**The mean nearest-neighbour distance, minimum optical phonon frequency and maximum zone-centre phonon frequency without LO shift of crystals of space group R3m**

We calculated the mean nearest-neighbour distance, minimum optical phonon frequency and maximum zone-centre phonon frequency without LO shift for 9 crystals of space group R3m with PBEsol in the unnamed plane-wave code. The results are given in the table. The mean atomic mass needed no calculation of the kind described above, since it followed from the formula alone.

| crystal | mean nearest-neighbour distance (Å) | mean atomic mass (u) | min. optical phonon at Γ (cm⁻¹) | max. phonon at Γ, no LO shift (cm⁻¹) |
|---|---|---|---|---|
| In2O3 | 2.12 | 56 | 90.83 | 593 |
| Cd2SbCl | 2.74 | 96 | 16.80 | 180 |
| InBAs2 | 2.22 | 69 | 54.95 | 619 |
| Al5AsP3N | 2.23 | 32 | 59.89 | 680 |
| Tl3SbSe3 | 2.81 | 139 | 27.61 | 196 |
| Ga2In5P7 | 2.47 | 66 | 31.99 | 363 |
| Li4MgHg2Ge | 2.75 | 66 | 47.12 | 362 |
| Ga4InAs5 | 2.46 | 77 | 36.47 | 269 |
| BaSrTi2O6 | 2.06 | 42 | 82.18 | 796 |

Of all entries, Tl3SbSe3 had the largest mean nearest-neighbour distance (2.81 Å) and BaSrTi2O6 the smallest mean nearest-neighbour distance (2.06 Å). When the crystals were compared by mean nearest-neighbour distance and by minimum optical phonon frequency, a larger mean nearest-neighbour distance was mostly matched by a lower minimum optical phonon frequency. This did not hold for Li4MgHg2Ge and Ga2In5P7. Although the mean nearest-neighbour distance was larger for Li4MgHg2Ge (2.75 Å) than for Ga2In5P7 (2.47 Å), the minimum optical phonon frequency of Li4MgHg2Ge (47.12 cm⁻¹) was higher than that of Ga2In5P7 (31.99 cm⁻¹). For Cd2SbCl and Li4MgHg2Ge, the mean nearest-neighbour distance hardly differed (2.74 Å against 2.75 Å), yet the minimum optical phonon frequency was 16.80 cm⁻¹ for the first and 47.12 cm⁻¹ for the second.